## Calculated effective hole mass and minimum direct gap of crystals with the Heusler structure

Below are the effective hole mass and minimum direct gap of 9 crystals with the Heusler structure. They come from r2SCAN calculations in VASP. The mean atomic mass comes from the chemical formula, not from the calculations.

```
crystal  mean atomic mass (u)  hole mass (mₑ)  minimum direct gap (eV)
Ca2AuP                  77.03             0.1                    0.749
Sr2AuP                 100.80             0.2                    1.265
Ca2AuN                  72.78             0.3                    0.817
CsLi2Sb                 67.14             0.3                    1.546
Ba2AuP                 125.65             0.3                    1.150
KLi2Sb                  43.68             0.3                    2.192
NaLi2As                 27.95             0.3                    2.460
ZrFe2Sn                 80.41             0.4                    0.456
NaLi2P                  16.96             0.4                    3.197
```

Mean atomic mass and minimum direct gap mostly run in opposite directions. A higher mean atomic mass usually comes with a smaller minimum direct gap. An exception is Sr2AuP. Its mean atomic mass of 100.80 u is higher than the 77.03 u of Ca2AuP. Its minimum direct gap of 1.265 eV is larger than the 0.749 eV of Ca2AuP.

Ba2AuP and ZrFe2Sn form another counterexample. The mean atomic mass of Ba2AuP is higher (125.65 u against 80.41 u), while its minimum direct gap is larger (1.150 eV against 0.456 eV). The minimum direct gap is largest for NaLi2P, at 3.197 eV, and smallest for ZrFe2Sn, at 0.456 eV.